Calculated electron affinity and ionisation energy of films that contain nitrogen

The following table holds the electron affinity and ionisation energy of 11 films that contain nitrogen. The values come from calculations in VASP 6.6.1 with LDA.

\begin{tabular}{lrrrr}
\hline
crystal & crystal structure & film & electron affinity (eV) & ionisation energy (eV) \\
\hline
MgGeN2(100) & Pna2\_1 & 13.7 Å & 3.643 & 5.107 \\
ScGaN2(11-20) & R-3m & 9.3 Å & 3.182 & 4.297 \\
Ge2SiN4(010) & P2\_1/m & 6.0 Å & 5.080 & 6.467 \\
YScAlN3(11-20) & P3m1 & 7.9 Å & 2.807 & 3.428 \\
In4As3N(11-20) & R3m & 4.1 Å & 4.004 & 5.487 \\
LuYN2(110) & P4/mmm & 7.1 Å & 3.308 & 3.446 \\
YN(001) & – & 12 Å, Y at the surface & 3.450 & 3.483 \\
LaLuN2(110) & P4/mmm & 5.0 Å & 2.400 & 2.546 \\
ScInN2(100) & C2/m & 20.4 Å & 2.813 & 4.429 \\
Y2ScInN4(11-20) & R-3m & 8.3 Å & 3.048 & 3.656 \\
InAlN2(110) & I-42d & 4.9 Å & 4.599 & 5.293 \\
\hline
\end{tabular}

In the table, the electron affinity of Ge2SiN4(010) (5.080 eV) is the largest, and that of LaLuN2(110) (2.400 eV) the smallest. The ionisation energy and the electron affinity tend to rise together: where the ionisation energy is higher, the electron affinity is mostly larger as well. The tendency does not hold for ScInN2(100) compared with LuYN2(110). Although the ionisation energy of ScInN2(100) is higher, at 4.429 eV against 3.446 eV, its electron affinity of 2.813 eV is smaller than the 3.308 eV of LuYN2(110). For the 4 crystals that contain scandium, the mean electron affinity is 2.962 eV. The remaining entries average 3.783 eV.